The lattice parameter a and density shown for these 12 crystals of space group P-42m come from Stillinger-Weber calculations run in LAMMPS. Mean atomic masses come from the chemical formulas, not from the calculations.

```
crystal     a (Å)  density (g/cm³)  mean atomic mass (u)
Hg4Te2SeS   6.196             8.09                146.07
Hg4TeSe2S   6.126             8.12                140.00
ZnCdHg2Te4  6.364             6.98                136.17
Zn2CdHgTe4  6.273             6.39                119.27
Cd4Te2SeS   6.181             5.66                101.98
Cd4TeSe2S   6.114             5.60                 95.91
Zn2CdHgSe4  5.861             6.25                 94.96
ZnCdHg2S4   5.720             6.20                 88.40
Zn4Te2SeS   5.819             5.23                 78.47
Zn4TeSe2S   5.732             5.10                 72.39
Zn2CdHgS4   5.651             5.34                 71.50
Zn4TeSeS2   5.677             4.84                 66.53
```

At 6.364 Å, the lattice parameter a of ZnCdHg2Te4 is the largest in the table. That of Zn2CdHgS4, at 5.651 Å, is the smallest. As a rule, the lattice parameter a is larger where the mean atomic mass is higher, with some exceptions. Compared with ZnCdHg2Te4, Hg4Te2SeS has the higher mean atomic mass (146.07 u against 136.17 u) and still the smaller lattice parameter a (6.196 Å against 6.364 Å). Crystals that contain tellurium, 9 in number, average 6.054 Å in lattice parameter a. The remaining ones average 5.744 Å.